Computed mean nearest-neighbour distance and density in crystals that contain titanium

Calculations with PET-OMAD-S in UPET 0.3.1 give the mean nearest-neighbour distance and density of the 11 crystals that contain titanium listed here. The mean atomic mass requires no calculation beyond the formula, so it is not a computed result. Not all of these crystals have necessarily been made. Such calculations cannot tell which can be, and some exist only on paper.

```
crystal,structure,mean atomic mass (u),mean nearest-neighbour distance (Å),density (g/cm³)
TiGe3O8,C2/m,33,1.8935,5.644
Li8TiO6,R-3,13,1.9205,2.702
SrTiO3,P4mm,37,2.0739,5.168
La3Ti2N3O4,I-4m2,52,2.1338,6.524
Ti2CS,P6_3/mmc,35,2.2239,4.803
Ti8Al4CN3,P2/m,34,2.2525,4.338
ZrTiMo2Si8,Pm,46,2.5051,5.346
HfTiS2,Imm2,73,2.5054,7.725
TiSe2,P4_2/nmc,69,2.5318,5.542
Ti2TaNbSi4,Pmmm,60,2.5595,6.681
Ba2TiTe4,I4/mmm,119,2.9170,5.688
```

There is a tendency for a higher mean atomic mass to go with a larger mean nearest-neighbour distance. One counterexample is SrTiO3, whose mean atomic mass of 37 u is higher than that of Ti8Al4CN3 (34 u), although its mean nearest-neighbour distance, 2.0739 Å, is smaller than the 2.2525 Å of Ti8Al4CN3. Likewise, the mean nearest-neighbour distance of HfTiS2 is smaller than that of Ti2TaNbSi4 (2.5054 Å and 2.5595 Å), even though HfTiS2 has a higher mean atomic mass (73 u and 60 u). Among these crystals, the mean nearest-neighbour distance is largest for Ba2TiTe4 and smallest for TiGe3O8, at 2.9170 Å and 1.8935 Å respectively.